### Calculated volume per atom, net spin moment per atom and formation energy for a set of crystals of four elements

The following table summarizes calculated volume per atom, net spin moment per atom and formation energy for 15 crystals of four elements. The calculations employed PBE as implemented in VASP. The mean atomic mass requires no calculation and is obtained from the chemical formula.

| crystal | structure | volume per atom (Å³) | mean atomic mass (u) | net moment per atom (μB) | formation energy (eV/atom) |
|---|---|---|---|---|---|
| CaIn3FeGe | Cmcm | 22.56 | 85.50 | 0.0 | -0.061 |
| Ti2Ta2Ni2C | I-4m2 | 13.70 | 83.86 | 0.0 | -0.483 |
| YNiB2C2 | I4/mmm | 9.60 | 32.21 | 0.0 | -0.109 |
| BaMnCu9P4 | C2/m | 14.70 | 59.21 | 0.0 | -0.239 |
| Zr3MnNi2Si6 | Immm | 14.45 | 51.21 | 0.0 | -0.726 |
| VWMo2O8 | Pmmm | 10.93 | 46.22 | 0.1 | -1.990 |
| LiTiC2O6 | R32 | 10.17 | 17.48 | 0.1 | -1.839 |
| Co2IrW2B5 | Imm2 | 10.06 | 73.18 | 0.1 | -0.241 |
| ZrTi6CrC4 | P-6m2 | 13.09 | 39.87 | 0.2 | -0.569 |
| Cs6K3MnSb4 | P6_3/mmc | 45.24 | 104.05 | 0.3 | -0.348 |
| Na2CoSiO4 | C2/m | 9.91 | 24.62 | 0.4 | -1.763 |
| HfMn6Al2Ga4 | Immm | 13.94 | 64.69 | 0.6 | -0.200 |
| Zr3Mn2SiSn3 | P6_3/mcm | 19.80 | 85.31 | 0.7 | -0.363 |
| ScMn6GaGe5 | P-6m2 | 14.18 | 62.11 | 0.9 | -0.295 |
| VMn2Co6Pd3 | R-3m | 12.49 | 69.47 | 1.0 | 0.037 |

In general, the mean atomic mass is higher where the volume per atom is larger, although the relation is not strict. This tendency is not without exceptions. Although Zr3MnNi2Si6 has the larger volume per atom (14.45 Å³ against 10.06 Å³ for Co2IrW2B5), its mean atomic mass of 51.21 u is lower than that of Co2IrW2B5, 73.18 u. Similarly, BaMnCu9P4 and Ti2Ta2Ni2C depart from the trend: although the volume per atom of BaMnCu9P4 is larger (14.70 Å³ compared with 13.70 Å³), its mean atomic mass is lower (59.21 u versus 83.86 u).